## Calculated change in volume per atom, maximum atomic spin moment, maximum gap near the Fermi level and distance to the site's neighbours for point defects in crystals that contain oxygen

Below, the change in volume per atom, maximum atomic spin moment, maximum gap near the Fermi level and distance to the site's neighbours of 9 point defects in crystals that contain oxygen are shown. These values were obtained from PBE calculations in Quantum ESPRESSO.

| crystal | crystal structure | defect | change in volume (%) | max. spin moment of an atom (μB) | max. gap near the Fermi level (eV) | mean distance to neighbours (Å) |
|---|---|---|---|---|---|---|
| Sr3Ti2O7 | I4/mmm | 14.3% N | 1.403 | 0.567 | 0.875 | 2.02 |
| SiO2 | P4_12_12 | B-doped, cell of 24 atoms | -5.710 | 0.161 | 5.380 | 1.46 |
| HfTi3O8 | P2/m | 6.25% F | 1.704 | 0.283 | 2.069 | 2.16 |
| BaZrO3 | cubic perovskite | Fe-doped, cell of 40 atoms | -2.017 | 3.237 | 0.959 | 2.03 |
| LuYSi2O7 | C2 | 7.14% N | 0.782 | 0.486 | 3.401 | 1.71 |
| ZrO2 | rutile | 25% F, +1% biaxial strain in the (001) plane | 2.083 | 0.231 | 3.763 | 2.23 |
| HfO2 | P2_1/c | 12.5% N | 1.875 | 0.566 | 2.865 | 2.27 |
| La2YAlO6 | R-3 | 8.33% N | 0.961 | 0.573 | 2.995 | 2.01 |
| NiCO3 | R-3c | 16.7% N | -2.806 | 1.287 | 1.728 | 1.31 |

On the whole, the change in volume per atom is larger in crystals whose distance to the site's neighbours is larger. The trend is not without exceptions. Against this tendency, the change in volume per atom of Fe-doped BaZrO3 (-2.017 %) is smaller than that of La2YAlO6 with 8.33% N (0.961 %), although Fe-doped BaZrO3 has a larger distance to the site's neighbours (2.03 Å against 2.01 Å). The change in volume per atom ranges from -5.710 % for B-doped SiO2 to 2.083 % for ZrO2 with 25% F. The distance to the site's neighbours is almost equal for Sr3Ti2O7 with 14.3% N (2.02 Å) and Fe-doped BaZrO3 (2.03 Å). The change in volume per atom, however, is 1.403 % for Sr3Ti2O7 with 14.3% N and -2.017 % for Fe-doped BaZrO3.